Calculated volume per atom and maximum atomic spin moment of crystals of space group P6/mmm

Using r2SCAN in VASP, I worked out the volume per atom and maximum atomic spin moment for 9 crystals of space group P6/mmm, and these calculated values make up the table below. The mean atomic mass is fixed by the formula, so it is not one of the calculated results.

```json
[
  {"crystal": "PrHg2", "mean atomic mass (u)": 181, "volume per atom (Å³)": 25.87, "max. spin moment of an atom (μB)": 2.1},
  {"crystal": "MgMn6Sn6", "mean atomic mass (u)": 82, "volume per atom (Å³)": 19.28, "max. spin moment of an atom (μB)": 3.6},
  {"crystal": "LaFe5", "mean atomic mass (u)": 70, "volume per atom (Å³)": 15.86, "max. spin moment of an atom (μB)": 2.7},
  {"crystal": "ZrFe6Ge6", "mean atomic mass (u)": 66, "volume per atom (Å³)": 13.94, "max. spin moment of an atom (μB)": 2.5},
  {"crystal": "MgMn6Ge6", "mean atomic mass (u)": 61, "volume per atom (Å³)": 14.31, "max. spin moment of an atom (μB)": 2.5},
  {"crystal": "ScCo5", "mean atomic mass (u)": 57, "volume per atom (Å³)": 12.94, "max. spin moment of an atom (μB)": 1.8},
  {"crystal": "ScNi5", "mean atomic mass (u)": 56, "volume per atom (Å³)": 12.51, "max. spin moment of an atom (μB)": 0.5},
  {"crystal": "MnB2", "mean atomic mass (u)": 26, "volume per atom (Å³)": 8.00, "max. spin moment of an atom (μB)": 3.0},
  {"crystal": "CrB2", "mean atomic mass (u)": 25, "volume per atom (Å³)": 7.87, "max. spin moment of an atom (μB)": 2.2}
]
```

The data suggest that the mean atomic mass tends to increase with the volume per atom, even if not every crystal follows this. One exception concerns MgMn6Ge6 and ZrFe6Ge6. The volume per atom is larger for MgMn6Ge6 (14.31 Å³) than for ZrFe6Ge6 (13.94 Å³), while the mean atomic mass of MgMn6Ge6, at 61 u, is lower than that of ZrFe6Ge6, at 66 u. The volume per atom ranges from 7.87 Å³ for CrB2 up to 25.87 Å³ for PrHg2.